Electron affinity and band gap for a set of films that contain tellurium

For 13 films that contain tellurium, we calculated electron affinity and band gap with LDA, using GPAW 26.7.0. The results are given in the following table. Before these calculations, all structures were relaxed with PBEsol.

| crystal | crystal structure | film | electron affinity (eV) | band gap (eV) |
|---|---|---|---|---|
| CdHgTeS(11-20) | P3m1 | 4.4 Å | 3.8 | 1.920 |
| GaAgTe2(110) | I-42d | 4.5 Å | 4.0 | 1.770 |
| ZnCdTe2(11-20) | R3m | 6.6 Å | 3.8 | 1.601 |
| BaSrTe2(110) | – | 10 Å, Sr at the surface | 3.0 | 1.543 |
| BaCaTe2(110) | – | 10 Å, Ca at the surface | 3.4 | 1.470 |
| Zn2HgTe3(11-20) | P3m1 | 8.8 Å | 4.1 | 1.210 |
| CdTe(10-10) | wurtzite | 11.9 Å | 4.3 | 1.115 |
| Pb2TeSe(11-20) | R-3m | 8.9 Å | 3.9 | 0.903 |
| Pb3Te2S(100) | I4/mmm | 8.9 Å | 4.1 | 0.672 |
| Ge5Te2Se2S(010) | Cm | 8.0 Å | 4.3 | 0.555 |
| GeSnTe2(11-20) | C2/m | 8.6 Å | 4.1 | 0.442 |
| RhAsTe(001) | P2_13 | 6.2 Å | 4.8 | 0.298 |
| PbTe(110) | rock salt | 11.4 Å | 4.6 | 0.206 |

There is a general tendency for the electron affinity to be smaller in crystals whose band gap is larger. An exception is found in GaAgTe2(110) and BaCaTe2(110). The band gap is 1.770 eV for GaAgTe2(110) and 1.470 eV for BaCaTe2(110), so GaAgTe2(110) has the larger band gap, while its electron affinity, 4.0 eV, is larger than that of BaCaTe2(110), 3.4 eV.

The comparison of CdHgTeS(11-20) with BaSrTe2(110) also runs against the tendency. Although the band gap of CdHgTeS(11-20) is larger (1.920 eV against 1.543 eV), its electron affinity of 3.8 eV is larger than the 3.0 eV found for BaSrTe2(110). Among these crystals, RhAsTe(001) has the largest electron affinity (4.8 eV), while BaSrTe2(110) has the smallest (3.0 eV).